## Calculated values of maximum atomic spin moment, density of states near the Fermi level and mean nearest-neighbour distance for single layers

The following table holds the maximum atomic spin moment, density of states near the Fermi level and mean nearest-neighbour distance of 9 single layers. Each value was obtained from a PBEsol calculation in VASP 6.6.1.

\begin{tabular}{lrrr}
\hline
crystal & max. spin moment of an atom (μB) & DOS within 0.2 eV of the Fermi level (states/eV per atom) & mean nearest-neighbour distance (Å) \\
\hline
LaNdI4 & 3.416 & 1.07 & 3.315 \\
FeClO & 3.351 & 1.00 & 2.037 \\
V2CO2 & 0.322 & 0.77 & 1.807 \\
VSbP2Cl2 & 1.368 & 0.63 & 2.540 \\
HfVTe4 & 1.409 & 0.53 & 2.746 \\
VMn2SbS5 & 4.039 & 0.53 & 2.487 \\
CoNiO4 & 0.762 & 0.44 & 1.854 \\
NiIF & 1.270 & 0.44 & 2.320 \\
Hf3VS8 & 0.984 & 0.34 & 2.444 \\
\hline
\end{tabular}

The maximum atomic spin moment is largest for VMn2SbS5 (4.039 μB). It is smallest for V2CO2 (0.322 μB). Where the maximum atomic spin moment is larger, the mean nearest-neighbour distance is usually larger too. Compare FeClO with VSbP2Cl2. The maximum atomic spin moment is 3.351 μB for FeClO and 1.368 μB for VSbP2Cl2. The mean nearest-neighbour distance, however, is 2.037 Å for FeClO and 2.540 Å for VSbP2Cl2, so it is smaller for FeClO. LaNdI4 and FeClO match closely in maximum atomic spin moment, at 3.416 μB and 3.351 μB respectively. Their mean nearest-neighbour distances, 3.315 Å and 2.037 Å, do not.